Here we look at 12 crystals of two elements. Their maximum zone-centre phonon frequency without LO shift and Fermi velocity were calculated with optPBE-vdW, using VASP 6.6.1, and are collected in the table. Unlike the other columns, the mean atomic mass comes straight from the formula and not from the calculations.

| crystal | max. phonon at Γ, no LO shift (cm⁻¹) | mean Fermi velocity (×10⁵ m/s) | mean atomic mass (u) |
|---|---|---|---|
| Mn2Al (I4/mmm) | 368.2 | 2.07 | 45.6 |
| NbSe2 (R3m) | 267.8 | 2.17 | 83.6 |
| NbTe2 (R3m) | 223.2 | 2.35 | 116.0 |
| TaS2 (R3m) | 385.6 | 2.46 | 81.7 |
| MnIn2 (P4/mmm) | 226.3 | 4.42 | 94.9 |
| FeNi (P4/mmm) | 281.1 | 4.43 | 57.3 |
| VW (Fd-3m) | 279.0 | 4.98 | 117.4 |
| SnSe2 (R3m) | 185.5 | 5.90 | 92.2 |
| TaW (Fd-3m) | 190.1 | 6.51 | 182.4 |
| NiSi2 (fluorite) | 299.6 | 7.11 | 38.3 |
| NbW (Fd-3m) | 243.7 | 7.31 | 138.4 |
| ZrN (rock salt) | 475.6 | 9.92 | 52.6 |

If we sort the crystals by mean atomic mass, the Fermi velocity goes up and down without a clear pattern. The Fermi velocity ranges from 2.07 ×10⁵ m/s for Mn2Al up to 9.92 ×10⁵ m/s for ZrN. Going down the group, the Fermi velocity does not change in one direction only: VW 4.98 ×10⁵ m/s, NbW 7.31 ×10⁵ m/s, TaW 6.51 ×10⁵ m/s.